Crystals of three elements: elastic constant C11, bulk modulus and formation energy

For 6 crystals of three elements, the elastic constant C11, bulk modulus and formation energy were calculated with PBE, using VASP 6.6.1, and the results are collected in the table.

| crystal | structure | C11 (GPa) | bulk modulus (GPa) | formation energy (eV/atom) |
|---|---|---|---|---|
| K2ReI6 | Fm-3m | 12.87 | 9.3 | -0.7493 |
| Ca3GeS | Pm-3m | 103.78 | 38.6 | -0.9360 |
| Al2CS | R3m | 216.38 | 87.8 | -0.4760 |
| SiSnC2 | P3m1 | 318.23 | 157.2 | 0.4228 |
| GaIn2N3 | P-3m1 | 280.87 | 171.3 | 0.2585 |
| BaTaO3 | cubic perovskite | 335.77 | 178.3 | -2.8959 |

The formation energy spans from -2.8959 eV/atom for BaTaO3 to 0.4228 eV/atom for SiSnC2. The elastic constant C11 and the formation energy show no clear relation in this table.